### Crystals that contain zirconium: volume per atom and product of resistivity and mean free path

We run the unnamed code with PBEsol on 13 crystals that contain zirconium and report their calculated volume per atom and product of resistivity and mean free path in the table. The mean atomic mass does not come from the calculations but follows from the formula.

| crystal | structure | volume per atom (Å³) | resistivity × mean free path (×10⁻¹⁶ Ω m²) | mean atomic mass (u) |
|---|---|---|---|---|
| ZrOs | CsCl type | 17.118 | 16.753 | 141 |
| ZrMoGe2 | R-3m | 17.943 | 16.085 | 83 |
| ZrAs | wurtzite | 25.929 | 10.496 | 83 |
| ZrTiGe2 | R-3m | 18.291 | 38.988 | 71 |
| ZrTi | P-3m1 | 19.589 | 16.035 | 70 |
| ZrTi | P-6m2 | 19.567 | 17.329 | 70 |
| Zr2TaC2N | P-3m1 | 11.780 | 10.923 | 67 |
| ZrAlCu2 | Heusler | 14.693 | 12.114 | 61 |
| ZrAlNi2 | Heusler | 13.883 | 9.497 | 59 |
| ZrInN2 | P4/mmm | 12.457 | 10.521 | 59 |
| ZrTiSi4 | F222 | 15.075 | 12.422 | 42 |
| ZrTiCN | R3m | 10.953 | 9.705 | 41 |
| ZrVB2 | P4/mmm | 11.929 | 9.403 | 41 |

- ZrTiGe2 shows the largest product of resistivity and mean free path in the table (38.988 ×10⁻¹⁶ Ω m²), while ZrVB2 shows the smallest (9.403 ×10⁻¹⁶ Ω m²).
- Crystals with a larger product of resistivity and mean free path mostly have a higher mean atomic mass as well.
- ZrTiSi4 and ZrAs run against this tendency: ZrTiSi4 has the larger product of resistivity and mean free path of the two (12.422 ×10⁻¹⁶ Ω m² against 10.496 ×10⁻¹⁶ Ω m²), yet its mean atomic mass, 42 u, is lower than that of ZrAs, 83 u.
- The tendency also fails for ZrTiGe2 and ZrOs. Here ZrTiGe2 reaches 38.988 ×10⁻¹⁶ Ω m² in product of resistivity and mean free path against 16.753 ×10⁻¹⁶ Ω m² for ZrOs, so its product of resistivity and mean free path is larger, yet its mean atomic mass is lower, with 71 u against 141 u.
- For the 5 crystals that contain titanium, the mean product of resistivity and mean free path is 18.896 ×10⁻¹⁶ Ω m², while the remaining crystals average 11.974 ×10⁻¹⁶ Ω m².